# Values of ionisation energy and minimum direct gap in single layers that contain chlorine

All values in the table were calculated with HSE06 using VASP 6.6.1. They cover the ionisation energy and minimum direct gap of 13 single layers that contain chlorine. Before these calculations, all structures were relaxed with PBEsol.

| crystal | ionisation energy (eV) | minimum direct gap (eV) |
|---|---|---|
| MgCl2 | 9.205 | 7.51 |
| LaCl3 | 9.212 | 6.74 |
| MgCdCl4 | 8.825 | 5.87 |
| CaCdCl4 | 8.954 | 5.73 |
| GaCl3 | 8.905 | 5.57 |
| ScCl3 | 9.089 | 5.54 |
| CdCl2 | 8.897 | 5.53 |
| BiCl3 | 8.414 | 4.38 |
| LiBiCl4 | 8.093 | 4.15 |
| CdHgCl4 | 8.523 | 4.13 |
| SbCl3 | 7.704 | 3.71 |
| TiCdCl6 | 8.721 | 3.39 |
| AgBiCl4 | 7.237 | 2.97 |

The minimum direct gap follows the ionisation energy in most cases: a higher ionisation energy, a larger minimum direct gap. Compare ScCl3 and MgCdCl4: ionisation energy 9.089 eV and 8.825 eV, minimum direct gap 5.54 eV and 5.87 eV. Despite the higher ionisation energy, ScCl3 has the smaller minimum direct gap. The highest ionisation energy belongs to LaCl3 and the lowest ionisation energy to AgBiCl4. Crystals that contain bismuth, 3 in total, average 7.915 eV in ionisation energy. The remaining crystals average 8.803 eV.